I ran PBE calculations in FLEUR for 10 crystals that contain tin, and the table gives the net spin moments per atom that came out of them. All structures come from an earlier relaxation with PBEsol. The mean atomic mass is not a result of the calculations. It follows from the formula.

| crystal | net moment per atom (μB) | mean atomic mass (u) |
|---|---|---|
| Fe13Sn3 (Pm-3m) | 1.8 | 68 |
| MnSnO3 (R3c) | 1.0 | 44 |
| Cr3Fe3Sn2 (Amm2) | 0.9 | 70 |
| Mn4Sn2CN (P-3m1) | 0.8 | 60 |
| KGdSn2O6 (P4/mmm) | 0.7 | 53 |
| Ta2VMn3Sn2 (Amm2) | 0.6 | 102 |
| V3Mn3Sn2 (P-6m2) | 0.5 | 69 |
| FeCo2Sn3 (Cmmm) | 0.3 | 88 |
| CoNi2Sn2S2 (C2/m) | 0.1 | 68 |
| CoSnO3 (R-3) | 0.0 | 45 |

The mean atomic mass and the net spin moment per atom do not appear to be related in any clear way here. The largest net spin moment per atom in the table belongs to Fe13Sn3, at 1.8 μB, and the smallest to CoSnO3, at 0.0 μB. Averaged over the 3 crystals that contain cobalt, the net spin moment per atom is 0.1 μB, compared with 0.9 μB for the remaining crystals.

Whether all of these crystals can be made is not something these calculations reveal, and some exist only on paper.